### Calculated minimum direct gaps of crystals of three elements

This table summarises the minimum direct gaps of 14 crystals of three elements. The values are not measured but were calculated with PBE0 in the unnamed plane-wave code. Relaxation of the crystal structures was carried out in advance with PBE. Unlike the other quantities, the mean atomic mass is not calculated but derived from the chemical formula.

```
crystal          structure  mean atomic mass (u)  minimum direct gap (eV)
CdHg5S6                 Pm                   109                    1.205
Rb2NiTe2              Immm                    97                    2.833
HfPbO3    cubic perovskite                    87                    4.172
K3Na2Br5            I4/mmm                    56                    5.878
YTaO4                 C2/c                    56                    6.627
InCuO2                R-3m                    53                    3.150
ZrWO5                 I4mm                    51                    3.508
HfTiO4            I4_1/amd                    48                    5.978
Zr3HfO8               Pmm2                    48                    6.732
ScTaO4                C2/c                    48                    6.293
GaInO3                 R-3                    47                    3.920
Sc3InN4               Cmmm                    38                    2.578
Sc3GaN4             P4/mmm                    33                    1.989
ScPO4                  I-4                    23                    7.461
```

Of the crystals listed, ScPO4 has the largest minimum direct gap, at 7.461 eV, and CdHg5S6 the smallest minimum direct gap, at 1.205 eV. No clear relation between the minimum direct gap and the mean atomic mass is evident in this table. The 9 crystals that contain oxygen have a mean minimum direct gap of 5.316 eV, compared with 2.897 eV for the remainder.